Let us work through a set of 11 crystals of space group P3m1. Their formation energy and volume per atom were calculated with VASP 6.6.1 at the LDA level and are listed below. Note the difference in kind here: the mean atomic mass comes from the formula alone, not from the calculations. LDA usually gives volumes slightly smaller than measured, and so densities slightly too high.

```
crystal	mean atomic mass (u)	formation energy (eV/atom)	volume per atom (Å³)
GaBSb2	81	0.31	22.367
Si5Ge6C	49	0.25	19.464
CoNiCu	60	0.05	10.313
RuWN2	78	-0.15	11.010
GeSnSeS3	61	-0.34	20.886
Ga3As2P	65	-0.34	21.242
CdPbS2	96	-0.48	28.196
MgZnTe2	86	-0.59	29.709
Al2GaSbN2	46	-0.64	15.014
Ga5InN6	46	-0.66	11.725
Nb2W2Se7S	95	-0.76	19.879
```

The formation energy ranges from -0.76 eV/atom for Nb2W2Se7S up to 0.31 eV/atom for GaBSb2. Comparing formation energy with volume per atom, we find no clear relation between the two in this table.